For 8 crystals of space group P6_3mc, the band gaps were calculated with PBEsol, using SIESTA, and are collected in the table that follows. The structures on which these results rest had been relaxed with PBE beforehand. The mean atomic mass in the table is not a result of the calculations. It follows directly from the chemical formula.

| crystal | mean atomic mass (u) | band gap (eV) |
|---|---|---|
| GePb2C | 124.8 | 0.000 |
| HfTaFe4 | 97.1 | 0.000 |
| HfSiC2 | 57.6 | 0.975 |
| Ge3C | 57.5 | 0.000 |
| MoSiC2 | 37.0 | 0.000 |
| ZrSiC2 | 35.8 | 0.794 |
| Al3GaP4 | 34.3 | 1.376 |
| TiSiC2 | 25.0 | 1.131 |

Consider the series TiSiC2 1.131 eV, ZrSiC2 0.794 eV, HfSiC2 0.975 eV. Only one element is exchanged, moving down a group, yet the band gap does not change in one direction. On the whole, crystals with a higher mean atomic mass have a smaller band gap.

One exception is HfSiC2. Its mean atomic mass of 57.6 u exceeds the 37.0 u of MoSiC2, while its band gap, at 0.975 eV, is larger than that of MoSiC2, at 0.000 eV. The mean atomic mass hardly distinguishes HfSiC2 (57.6 u) from Ge3C (57.5 u). The band gap, however, does: 0.975 eV for HfSiC2, 0.000 eV for Ge3C.